Calculated values of minimum direct gaps are reported here for 16 crystals of space group P4/mmm. They were obtained with FLEUR MaX-R8.1 at the WC level. The structures employed here were taken from earlier relaxations performed with PBEsol. The mean atomic mass listed in the table is not a calculated quantity but follows directly from the chemical formula.

| crystal | minimum direct gap (eV) | mean atomic mass (u) |
|---|---|---|
| Na4H3F | 4.587 | 14.2 |
| Na2BrF | 4.566 | 36.2 |
| Mg3ZnO4 | 3.530 | 25.3 |
| La2MgGeO6 | 2.985 | 47.1 |
| SrZr2SnO6 | 2.875 | 48.5 |
| LaYSc2O6 | 2.554 | 41.4 |
| Ba2HfTiO6 | 2.425 | 59.7 |
| Sr2ZrTiO6 | 2.095 | 41.0 |
| BaTi2PbO6 | 1.925 | 53.6 |
| Rb2TaNbO6 | 1.913 | 54.1 |
| CsNaPb2Cl6 | 1.870 | 78.3 |
| LuBi2IO4 | 1.848 | 98.0 |
| LuBi2BrO4 | 1.557 | 92.1 |
| LuBi2ClO4 | 1.467 | 86.5 |
| HfTiSn2O6 | 1.121 | 56.0 |
| SrAg4Se2I2 | 0.923 | 103.4 |

The minimum direct gap ranges from 0.923 eV for SrAg4Se2I2 to 4.587 eV for Na4H3F. In most cases, a crystal whose minimum direct gap is larger has a mean atomic mass that is lower. A comparison of SrZr2SnO6 and Sr2ZrTiO6 runs against this tendency. SrZr2SnO6 has the larger minimum direct gap of the two (2.875 eV against 2.095 eV), while its mean atomic mass (48.5 u) is higher than that of Sr2ZrTiO6 (41.0 u). LuBi2IO4 and HfTiSn2O6 also run counter to the trend: although the minimum direct gap of LuBi2IO4 is larger (1.848 eV compared with 1.121 eV), its mean atomic mass, at 98.0 u, is higher than that of HfTiSn2O6, at 56.0 u. Averaged over the 3 crystals that contain sodium, the minimum direct gap is 3.674 eV. For the other crystals the average is 2.094 eV. In the series LuBi2ClO4 1.467 eV, LuBi2BrO4 1.557 eV, LuBi2IO4 1.848 eV, only one element is replaced by the next heavier member of its group, and the minimum direct gap grows with every substitution.